For 9 crystals with the antifluorite structure, the table lists band gaps as calculated at the G0W0@PBEsol level in VASP. The geometries come from a prior relaxation with PBEsol. The mean atomic mass is not a calculated result but follows directly from the formula.

| crystal | band gap (eV) | mean atomic mass (u) |
|---|---|---|
| Pd2Si | 0.0 | 80.31 |
| K2O | 3.3 | 31.40 |
| Rb2Se | 3.4 | 83.30 |
| Na2Te | 3.4 | 57.86 |
| Rb2S | 3.6 | 67.67 |
| Na2O | 3.8 | 20.66 |
| K2S | 4.0 | 36.75 |
| Li2S | 4.9 | 15.31 |
| Li2O | 7.4 | 9.96 |

The band gap is largest for Li2O and smallest for Pd2Si. Where the band gap is larger, the mean atomic mass tends to be lower.

Rb2S and K2O go against this: Rb2S has the larger band gap of the two (3.6 eV against 3.3 eV), yet its mean atomic mass is higher (67.67 u against 31.40 u). I find a steady decrease in band gap as one element moves down its group: Li2O 7.4 eV, Na2O 3.8 eV, K2O 3.3 eV.